### Values of distance to the site's neighbours and substitution energy for chlorine-doped crystals

This table covers 10 chlorine-doped crystals. For each crystal it gives distance to the site's neighbours and substitution energy, as calculated with MACE-MPA-0 in MACE.

| crystal | crystal structure | defect | mean distance to neighbours (Å) | substitution energy (eV) |
|---|---|---|---|---|
| MgHgTe2 | I-42d | Cl-doped, cell of 40 atoms | 3.1582 | −1.10 |
| Sn4Se7S | – | Cl-doped, sheet, cell of 36 atoms | 2.8088 | −0.88 |
| Y2C2IBr | – | Cl-doped, sheet, cell of 24 atoms | 2.8450 | −0.42 |
| Zn3CdSeS3 | Cm | Cl-doped, +1.6% biaxial strain in the (001) plane, cell of 32 atoms | 2.6987 | 0.09 |
| Zn3Se2S | P3m1 | Cl-doped, cell of 24 atoms | 2.6057 | 0.18 |
| Cu7AgO4 | P2/m | Cl-doped, cell of 24 atoms | 2.5045 | 1.88 |
| Zr2HfTiO8 | Pm | Cl-doped, cell of 24 atoms | 2.5663 | 2.40 |
| BaTiO3 | Cmm2 | Cl-doped, +2.4% biaxial strain in the (110) plane, cell of 30 atoms | 2.3900 | 2.40 |
| Hf3AlN | Cmcm | Cl-doped, cell of 30 atoms | 2.4794 | 3.77 |
| ZrO2 | P4_2/nmc | Cl-doped, cell of 24 atoms | 2.3870 | 4.78 |

Of the crystals in the table, Cl-doped MgHgTe2 has the largest distance to the site's neighbours, at 3.1582 Å. The smallest distance to the site's neighbours belongs to Cl-doped ZrO2, at 2.3870 Å. The table shows a tendency. As the substitution energy grows, the distance to the site's neighbours mostly falls. One exception is Cl-doped Y2C2IBr. Its substitution energy of −0.42 eV exceeds the −0.88 eV of Cl-doped Sn4Se7S. Its distance to the site's neighbours, 2.8450 Å, is nevertheless larger than the 2.8088 Å of Cl-doped Sn4Se7S. All defects here carry no charge. Atoms are exchanged with the pure elements in the energy reference.